In the table that follows, 7 crystals that contain oxygen are listed together with their density, effective hole mass, band gap and effective electron mass, as calculated with PBE in GPAW.

| crystal | density (g/cm³) | hole mass (mₑ) | band gap (eV) | electron mass (mₑ) |
|---|---|---|---|---|
| TiGe3O8 (Cmmm) | 5.2 | 1.224 | 0.3 | 0.200 |
| MgZn3O4 (Pm) | 4.8 | 0.646 | 1.3 | 0.207 |
| ZnTeO4 (Pnma) | 5.1 | 2.211 | 1.1 | 0.365 |
| ZrHfSi4Sn2O16 (P-4m2) | 5.4 | 2.402 | 2.7 | 0.419 |
| Sc2AlBiO6 (R3) | 5.7 | 3.163 | 2.6 | 0.906 |
| ZrHf2O6 (P-3m1) | 9.1 | 0.720 | 3.5 | 1.002 |
| ZrHfTiSiO8 (I-4m2) | 5.5 | 4.630 | 3.7 | 1.781 |

Crystals with a higher density tend to have a larger effective electron mass as well. An exception is provided by TiGe3O8 and MgZn3O4. The density is higher for TiGe3O8, at 5.2 g/cm³ compared with 4.8 g/cm³, yet the effective electron mass of TiGe3O8 is smaller, at 0.200 mₑ compared with 0.207 mₑ. The 3 crystals that contain zirconium have a mean density of 6.7 g/cm³, while the mean for the remaining crystals is 5.2 g/cm³.